**A table of computed band gap and effective hole mass for crystals that contain cadmium**

This table gives computed band gap and effective hole mass for 10 crystals that contain cadmium. The calculations used LDA as implemented in VASP 6.6.1. All structures had been relaxed with PBEsol before these calculations. The mean atomic mass column requires no calculation. The formula alone determines it.

| crystal | band gap (eV) | mean atomic mass (u) | hole mass (mₑ) |
|---|---|---|---|
| Cd5Te4Se (I-4) | 0.5 | 115.1 | 0.1 |
| ZnCd3Te4 (P3m1) | 0.6 | 114.1 | 0.2 |
| AlInCdTe4 (I-4) | 1.1 | 109.2 | 0.2 |
| Al2Ga2CdHgTe8 (C2) | 1.1 | 109.1 | 0.2 |
| AlGaCdTe4 (I-4) | 1.3 | 102.8 | 0.2 |
| Zn5CdTe5Se (P3m1) | 0.3 | 96.4 | 0.2 |
| ZnBe3Cd2Te3Se3 (P31m) | 1.2 | 78.1 | 0.3 |
| Cd6SeS5 (P31m) | 0.9 | 76.1 | 0.3 |
| Ta2CdO6 (P4_2/mnm) | 2.7 | 63.4 | 2.0 |
| Li2CdSnS4 (Pmn2_1) | 1.8 | 46.7 | 0.7 |

- In most cases, the crystals with a larger band gap also have a larger effective hole mass.
- AlGaCdTe4 and Cd6SeS5 run against this trend. AlGaCdTe4 has the larger band gap (1.3 eV against 0.9 eV). Yet its effective hole mass is smaller (0.2 mₑ against 0.3 mₑ).
- Averaged over the 7 crystals that contain tellurium, the band gap is 0.9 eV. The other crystals give a mean of 1.8 eV.
- The band gap reaches its maximum of 2.7 eV for Ta2CdO6. Its minimum, 0.3 eV, belongs to Zn5CdTe5Se.

Some of these crystals exist only on paper. The calculations do not show which of them can be made.